Results for films that contain tantalum: work function, density of states near the Fermi level and surface energy

The table lists the work function, density of states near the Fermi level and surface energy of 7 films that contain tantalum, which we calculate with r2SCAN+rVV10 in the unnamed code.

| crystal | crystal structure | film | work function (eV) | DOS within 0.2 eV of the Fermi level (states/eV per atom) | surface energy (J/m²) |
|---|---|---|---|---|---|
| TaWMo(100) | I4mm | 9.5 Å | 4.3 | 0.9 | 4.2 |
| Ta3WMo2(110) | P4/mmm | 9.0 Å | 4.8 | 0.8 | 3.3 |
| Hf2TaSi2(100) | P4/mbm | 10.2 Å | 4.1 | 0.7 | 3.1 |
| Ta2Ni3(110) | P4/nmm | 6.6 Å | 4.8 | 0.6 | 2.7 |
| TaWC(11-20) | P3m1 | 6.1 Å | 4.1 | 0.6 | 4.0 |
| Ta2BP(11-20) | R-3m | 5.0 Å | 4.6 | 0.5 | 2.8 |
| Zr2TaSiC4(11-20) | P3m1 | 8.5 Å | 3.3 | 0.3 | 1.8 |

The density of states near the Fermi level is highest for TaWMo(100), at 0.9 states/eV per atom, and lowest for Zr2TaSiC4(11-20), at 0.3 states/eV per atom. Crystals with a higher density of states near the Fermi level mostly have a higher surface energy as well. Hf2TaSi2(100) and TaWC(11-20) go against this tendency. The density of states near the Fermi level of Hf2TaSi2(100) is higher (0.7 states/eV per atom against 0.6 states/eV per atom), yet its surface energy is lower (3.1 J/m² against 4.0 J/m²). We split the table into the 3 crystals that contain tungsten and the others. The mean density of states near the Fermi level is 0.8 states/eV per atom for the first group and 0.5 states/eV per atom for the second.